Table of band gap and lattice parameter a for crystals of space group R-3c

We calculated the band gap and lattice parameter a of 7 crystals of space group R-3c with rev-vdW-DF2 in CP2K 2026.2, and the table summarizes the results. The mean atomic mass is included for reference. It is fixed by the formula, not computed.

```
crystal	band gap (eV)	a (Å)	mean atomic mass (u)
MgCO3	4.956	4.700	16.86
Al2O3	5.908	4.803	20.39
Ga2O3	2.230	5.074	37.49
LiNbO3	2.424	5.243	29.57
Sc2O3	4.176	5.345	27.58
In2O3	0.819	5.594	55.53
Lu2O3	3.846	5.659	79.59
```

The mean atomic mass and the lattice parameter a tend to go together in this table: a higher mean atomic mass usually comes with a larger lattice parameter a. The trend does not hold for Ga2O3 and Sc2O3. The mean atomic mass is 37.49 u for Ga2O3 and 27.58 u for Sc2O3, while the lattice parameter a is 5.074 Å and 5.345 Å respectively, so the lattice parameter a of Ga2O3 is smaller. Down the group, the lattice parameter a rises steadily: Al2O3 4.803 Å, Ga2O3 5.074 Å, In2O3 5.594 Å. The lattice parameter a is largest for Lu2O3 (5.659 Å) and smallest for MgCO3 (4.700 Å).